Calculated values of Debye temperature, volume per atom and shear modulus across crystals of space group Cm

For 12 crystals of space group Cm, we report the Debye temperature, volume per atom and shear modulus as obtained from calculations with MACE-MPA-0, run in MACE.

| crystal | elastic Debye temperature (K) | volume per atom (Å³) | shear modulus (GPa) |
|---|---|---|---|
| Ta2W3N5 | 458 | 10.29 | 141.2 |
| CoNi4Cu | 453 | 11.06 | 82.3 |
| Co2Pt5IrSi8 | 376 | 14.31 | 82.3 |
| Al4Ni3 | 445 | 13.06 | 51.1 |
| Mg5ZnAl3GaO12 | 543 | 11.04 | 47.2 |
| TaSi3Ge2C2 | 369 | 14.26 | 45.5 |
| Ba3SrCu4O8 | 334 | 16.47 | 36.2 |
| YGaN2 | 355 | 14.77 | 35.6 |
| Zn3CdO4 | 330 | 13.46 | 31.2 |
| Si4Ge3Sn2C | 303 | 21.28 | 28.7 |
| AlGa2InSbAs3 | 259 | 26.50 | 26.6 |
| ZrHfInTlO6 | 230 | 20.85 | 19.7 |

The volume per atom ranges from 10.29 Å³ for Ta2W3N5 up to 26.50 Å³ for AlGa2InSbAs3. As a rule, though not without exceptions, the crystals whose Debye temperature is higher are those whose volume per atom is smaller. An example that runs the other way is Co2Pt5IrSi8, whose Debye temperature of 376 K is higher than the 330 K of Zn3CdO4, while its volume per atom, 14.31 Å³, is larger than the 13.46 Å³ found for Zn3CdO4. Calculations of this kind do not show whether all of these crystals can actually be made, and some of them exist only on paper.